### Computed extinction coefficient at 193 nm, refractive index at 589 nm, mean nearest-neighbour distance and refractive index at 193 nm for crystals of three elements

For 15 crystals of three elements, the extinction coefficient at 193 nm, refractive index at 589 nm, mean nearest-neighbour distance and refractive index at 193 nm were calculated with HSE06 using VASP and are given below.

```
crystal          structure  extinction coefficient at 193 nm  refractive index at 589 nm  mean nearest-neighbour distance (Å)  refractive index at 193 nm
Mg4Se3O              Pm-3m                             1.367                         2.4                               2.6196                       3.437
Sc3Ga5N8             I-4m2                             1.593                         2.3                               1.9866                       2.985
Al2TeS2             I4_1md                             1.761                         2.4                               2.3352                       2.765
GeSiO3    cubic perovskite                             1.611                         2.4                               1.9322                       2.678
YAlO3     cubic perovskite                             0.203                         2.0                               1.9899                       2.628
TiGeO3    cubic perovskite                             2.310                         2.7                               2.0795                       2.525
LaYO3     cubic perovskite                             1.425                         2.1                               2.3168                       2.417
VAgO3                  R-3                             1.312                         2.5                               1.8548                       2.096
SrSnO3              I4/mcm                             0.236                         1.9                               2.1600                       2.089
W3MoO12               I4mm                             1.351                         2.5                               1.8052                       2.086
MgSiO3                Cmcm                             0.000                         1.7                               1.8396                       1.845
Mg5ZnO6              P-6m2                             0.202                         1.7                               2.0104                       1.844
VTlF8                 Amm2                             0.997                         1.7                               1.8996                       1.827
MgSiO3                 R-3                             0.000                         1.7                               1.8084                       1.773
VCuO3                  R-3                             1.356                         3.9                               1.8041                       1.585
```

A higher refractive index at 589 nm mostly goes with a higher extinction coefficient at 193 nm. The trend does not hold for VCuO3 and Al2TeS2. Although the refractive index at 589 nm of VCuO3 is higher (3.9 versus 2.4), its extinction coefficient at 193 nm, 1.356, is lower than that of Al2TeS2, 1.761. A mean refractive index at 589 nm of 2.7 is found for the 3 crystals that contain vanadium, against 2.1 for all others.